The table lists the substitution energy and gap between filled and empty levels of 16 manganese-doped crystals that contain oxygen, calculated with PBEsol in VASP.

```
crystal     crystal structure                                                                 defect  substitution energy (eV)  gap between filled and empty levels (eV)
RbCuO                  I4/mmm                                             Mn-doped, cell of 36 atoms                       0.2                                     0.618
AlGaCu2O4               P-3m1                                             Mn-doped, cell of 32 atoms                       0.2                                     0.025
FeBO3                    R-3c                                             Mn-doped, cell of 40 atoms                      -1.3                                     0.000
NaFeO2               P4_12_12                                             Mn-doped, cell of 32 atoms                      -0.3                                     0.283
MgZn4CdO6                Pmm2                                             Mn-doped, cell of 24 atoms                       0.4                                     0.000
Al2O3                    R-3c                                             Mn-doped, cell of 40 atoms                       4.3                                     0.336
ZrO2                   P2_1/c                                             Mn-doped, cell of 24 atoms                       6.5                                     1.739
BiFeO3                    R3c                                             Mn-doped, cell of 30 atoms                      -0.9                                     0.042
Li2Cr3TeO8               R-3m                                             Mn-doped, cell of 28 atoms                       0.9                                     0.000
ZnGa2O4                spinel                                             Mn-doped, cell of 28 atoms                       0.5                                     0.560
AlCuO2                   R-3m                                             Mn-doped, cell of 28 atoms                       0.4                                     0.141
MgZnO2                   P3m1     Mn-doped, +3% biaxial strain in the (0001) plane, cell of 36 atoms                       0.5                                     0.103
NiO                      R-3m                                             Mn-doped, cell of 28 atoms                      -1.4                                     0.401
CrFeO3                    R32                                             Mn-doped, cell of 40 atoms                       0.6                                     0.000
Si2N2O                 Cmc2_1                                             Mn-doped, cell of 40 atoms                       4.5                                     0.357
MgZn3O4                    Cm  Mn-doped, −2.4% biaxial strain in the (11-20) plane, cell of 32 atoms                       0.5                                     0.000
```

In this table, the gap between filled and empty levels and the substitution energy show no clear relation. All defects are taken as neutral. Their energies are given for exchange of atoms with the pure elements.